Below are the minimum direct gaps for 8 crystals of space group P-1, calculated with HSE06+D3(BJ) as implemented in VASP. These calculations start from structures that had already been relaxed with r2SCAN+D3(BJ). The mean atomic mass is included for reference and follows from the formula, not from any calculation.

| crystal | mean atomic mass (u) | minimum direct gap (eV) |
|---|---|---|
| H16Se2C11 | 10.56 | 2.451 |
| H2Se6C7 | 37.33 | 1.837 |
| H2C7S6 | 18.56 | 2.024 |
| H16C11O2 | 6.22 | 4.061 |
| H6C14SN2OF2 | 11.09 | 0.773 |
| H16C11S2 | 7.32 | 2.790 |
| Te6H2C7 | 56.78 | 1.104 |
| H15C14SO | 7.46 | 1.549 |

Looking at the minimum direct gap, the extremes are H16C11O2 at 4.061 eV and H6C14SN2OF2 at 0.773 eV. On the whole, a larger minimum direct gap goes along with a lower mean atomic mass in this set. One pair that goes against the trend is H2Se6C7 and H6C14SN2OF2. The minimum direct gap is 1.837 eV for H2Se6C7 and 0.773 eV for H6C14SN2OF2, while the mean atomic mass is 37.33 u and 11.09 u, so the mean atomic mass of H2Se6C7 is higher despite its larger minimum direct gap. H2C7S6 versus H15C14SO breaks the pattern too. Although H2C7S6 is the one with the larger minimum direct gap (2.024 eV, where H15C14SO has 1.549 eV), its mean atomic mass is higher, with 18.56 u for H2C7S6 compared with 7.46 u for H15C14SO.